### Density of states near the Fermi level and distance to the site's neighbours of point defects in crystals that contain tin

Using the unnamed code with PBEsol, we computed the density of states near the Fermi level and distance to the site's neighbours of 15 point defects in crystals that contain tin. The table gives the values.

| crystal | crystal structure | defect | DOS within 0.4 eV of the Fermi level (states/eV per atom) | mean distance to neighbours (Å) |
|---|---|---|---|---|
| V3Sn | Pm-3n | 4.17% Mo | 1.32 | 2.858 |
| CaLiSn | P-6m2 | Ni-doped, cell of 36 atoms | 0.50 | 2.661 |
| CuPd2Sn | Pmmm | 6.25% Au | 0.46 | 2.826 |
| In2AuSn2 | C222 | 25% As | 0.41 | 2.782 |
| AuSn | NiAs type | 25% Ga | 0.39 | 2.834 |
| Au2PdSn3 | R-3c | 8.33% Ga | 0.37 | 2.696 |
| Ir5Sn7 | I4mm | Pt-doped, cell of 36 atoms | 0.36 | 2.787 |
| Sn | diamond | Ni-doped, cell of 32 atoms | 0.28 | 2.437 |
| Cu5AgSn2 | Amm2 | 10% Au | 0.28 | 2.802 |
| GeSn | P3m1 | Ti-doped, cell of 24 atoms | 0.27 | 2.624 |
| Ge5Sn7 | Cm | 7.14% As | 0.23 | 2.634 |
| PtSn3P2 | P1 | 8.33% Ge | 0.22 | 2.586 |
| Si3GeSn4 | R3m | Al-doped, +1% biaxial strain in the (0001) plane, cell of 32 atoms | 0.17 | 2.527 |
| Si2Ge3Sn5 | R3m | In-doped, cell of 30 atoms | 0.15 | 2.740 |
| Si3Ge2SnC2 | P3m1 | Bi-doped, cell of 32 atoms | 0.12 | 2.552 |

The distance to the site's neighbours was largest for V3Sn with 4.17% Mo (2.858 Å) and smallest for Ni-doped Sn (2.437 Å). Crystals with a higher density of states near the Fermi level mostly had a larger distance to the site's neighbours as well, though not in every case. Comparing Ni-doped Sn with In-doped Si2Ge3Sn5 gave an exception. Ni-doped Sn had a higher density of states near the Fermi level, 0.28 states/eV per atom against 0.15 states/eV per atom, and still a distance to the site's neighbours that was smaller, 2.437 Å against 2.740 Å. We saw the same kind of deviation for Ni-doped CaLiSn and Cu5AgSn2 with 10% Au. Here Ni-doped CaLiSn showed the higher density of states near the Fermi level (0.50 states/eV per atom, compared with 0.28 states/eV per atom for Cu5AgSn2 with 10% Au), but the distance to the site's neighbours computed for Ni-doped CaLiSn, 2.661 Å, was smaller than the 2.802 Å computed for Cu5AgSn2 with 10% Au. The mean distance to the site's neighbours was 2.615 Å among the 5 crystals that contain germanium and 2.727 Å among the rest.